Results for point defects in crystals that contain calcium: distance to the site's neighbours and change in volume per atom

Values of distance to the site's neighbours and change in volume per atom for 18 point defects in crystals that contain calcium are given below. They were calculated with VASP at the PBE level.

```
crystal     crystal structure                      defect  mean distance to neighbours (Å)  change in volume (%)
CaHClO                 P6_3mc                       25% P                           1.4188                 13.26
CaMgAsBr                 Pmm2   P-doped, cell of 32 atoms                           2.5999                 -0.58
BaCa2SbN               P4/mmm                     12.5% O                           2.6164                 -0.18
Ca2TeSe                  R-3m  As-doped, cell of 28 atoms                           3.0102                  0.10
CaMnSi                 P4/nmm                      25% Fe                           2.3698                 -1.73
Ca2InN                   Cmcm                     12.5% C                           2.5230                  1.03
SrCaCu2Sb2              P-3m1  Pb-doped, cell of 24 atoms                           2.9549                  4.72
Ca2NCl                  P-3m1   S-doped, cell of 36 atoms                           2.6928                  2.84
Ca2SiCO6                  R32  Lu-doped, cell of 40 atoms                           2.2761                 -0.11
CaS               zinc blende   P-doped, cell of 32 atoms                           2.8322                  0.76
CaMgF4                 I4_1md  Al-doped, cell of 24 atoms                           1.8734                 -3.07
CaCuO2                 P4/mmm   Y-doped, cell of 32 atoms                           2.4302                  0.27
CaLa2SnO6                 R-3  In-doped, cell of 40 atoms                           2.1832                  1.17
CaHCl                P6_3/mmc   S-doped, cell of 24 atoms                           2.9636                 -0.83
Rb2CaSnCl6                 R3  Tl-doped, cell of 30 atoms                           3.3216                 -0.14
CaCuP                P6_3/mmc  Cd-doped, cell of 24 atoms                           2.4937                  3.17
CaZrO3       cubic perovskite                      25% Nb                           2.0083                 -2.12
Ca3PCl3                 Pm-3m   C-doped, cell of 28 atoms                           2.6862                 -3.04
```

The change in volume per atom does not follow the distance to the site's neighbours in any clear way in these data. Tl-doped Rb2CaSnCl6 has the largest distance to the site's neighbours in the table, at 3.3216 Å. CaHClO with 25% P has the smallest, at 1.4188 Å.